All entries in the table below, the electron affinity, layer spacing and energy above the bulk of 8 sheets that contain aluminium, are results of calculations with r2SCAN+D3(BJ) performed in VASP.

```
crystal        form  electron affinity (eV)  layer spacing (Å)  energy above the bulk (J/m²)
AlHO2      5 layers                    0.69               5.97                          1.09
AlClO      2 layers                    1.34               7.77                          0.25
MgAl2H8    3 layers                    2.84               5.73                          0.41
AlTe       2 layers                    3.16               7.81                          0.24
Mg2Al2Se5  2 layers                    3.20              16.03                          0.25
AlSe       3 layers                    3.45               5.62                          0.24
AlIn2Se3   2 layers                    3.94               8.41                          0.25
ScAlCl6    2 layers                    4.04               5.87                          0.19
```

As a rule, crystals with a higher energy above the bulk tend to have a smaller electron affinity, though the tendency is not strict. A counterexample is provided by AlIn2Se3 and AlTe. With an energy above the bulk of 0.25 J/m², AlIn2Se3 lies above AlTe at 0.24 J/m², but its electron affinity, at 3.94 eV, is larger than the 3.16 eV found for AlTe. A useful split is between the 3 crystals that contain selenium and the others. The mean electron affinity is 3.53 eV for the former and 2.41 eV for the latter. The electron affinity is largest for ScAlCl6 (4.04 eV) and smallest for AlHO2 (0.69 eV).